Calculations with PBEsol in Quantum ESPRESSO supplied the minimum direct gaps shown here for 9 crystals of three elements. All crystal structures had been relaxed with PBE+D3(BJ) before these calculations. Unlike the other columns, the mean atomic mass comes directly from the formula, not from calculation.

```
crystal	structure	mean atomic mass (u)	minimum direct gap (eV)
MoSeS	P-6m2	68.99	0.9
Mo2Se3S	P3m1	76.81	1.0
SbOF	P2_1/c	52.25	2.9
TaVO5	P2_1/m	44.56	2.1
MoTeSe	P-6m2	100.84	0.7
WMo3S8	P-6m2	60.68	1.6
HfSeS	P3m1	96.51	1.5
WMoO4	P-6m2	57.30	1.3
SI2O6	C2/c	42.43	2.0
```

Among all entries, SbOF shows the largest minimum direct gap (2.9 eV) and MoTeSe the smallest (0.7 eV). Crystals with a higher mean atomic mass mostly have a smaller minimum direct gap, though there are exceptions. For SbOF (mean atomic mass 52.25 u, minimum direct gap 2.9 eV) and SI2O6 (mean atomic mass 42.43 u, minimum direct gap 2.0 eV), the tendency fails: the higher mean atomic mass belongs to SbOF, yet its minimum direct gap is larger.